### Arsenic-doped crystals: gap between filled and empty levels, change in volume per atom and distance to the site's neighbours

Below are the gap between filled and empty levels, change in volume per atom and distance to the site's neighbours of 13 arsenic-doped crystals. All values were calculated with HSE06 using the unnamed plane-wave code.

```
crystal      crystal structure                      defect  gap between filled and empty levels (eV)  change in volume (%)  mean distance to neighbours (Å)
SnS2                     Fd-3m  As-doped, cell of 24 atoms                                      0.00                  -1.9                           2.4901
BaYAgTe3                  Cmcm  As-doped, cell of 36 atoms                                      0.00                  -0.8                           2.7812
Al6Ge5                    R-3c  As-doped, cell of 66 atoms                                      0.00                   0.0                           2.6527
Pt2Bi2O7                 Fd-3m  As-doped, cell of 44 atoms                                      1.99                   0.0                           2.4857
Ta3S5                       P1  As-doped, cell of 32 atoms                                      0.00                   0.4                           2.5760
Bi2SeO2                 I4/mmm  As-doped, cell of 45 atoms                                      1.41                   0.6                           1.9361
YN                   rock salt  As-doped, cell of 54 atoms                                      0.81                   2.4                           2.6315
Ga2O3                     C2/m  As-doped, cell of 30 atoms                                      2.96                   2.6                           1.9529
LaAlO3                    R-3c  As-doped, cell of 40 atoms                                      3.69                   3.6                           2.0667
BaO                  NiAs type  As-doped, cell of 48 atoms                                      1.34                   3.6                           3.0753
BaSrCa2Sb2O               I4mm  As-doped, cell of 35 atoms                                      0.00                   4.2                           2.7644
Ba3ZnN2O                P4/mmm  As-doped, cell of 28 atoms                                      1.65                   5.1                           2.1943
BaTiO3                    Amm2  As-doped, cell of 40 atoms                                      1.06                   6.7                           2.3925
```

Where the distance to the site's neighbours is larger, the gap between filled and empty levels is usually smaller. The trend does not hold for As-doped BaO compared with As-doped SnS2. With 3.0753 Å against 2.4901 Å, As-doped BaO has the larger distance to the site's neighbours, but its gap between filled and empty levels of 1.34 eV is larger than that of As-doped SnS2, which is 0.00 eV. With a distance to the site's neighbours of 1.9361 Å for As-doped Bi2SeO2 and 1.9529 Å for As-doped Ga2O3, the two are close, yet the gap between filled and empty levels is 1.41 eV for As-doped Bi2SeO2 and 2.96 eV for As-doped Ga2O3.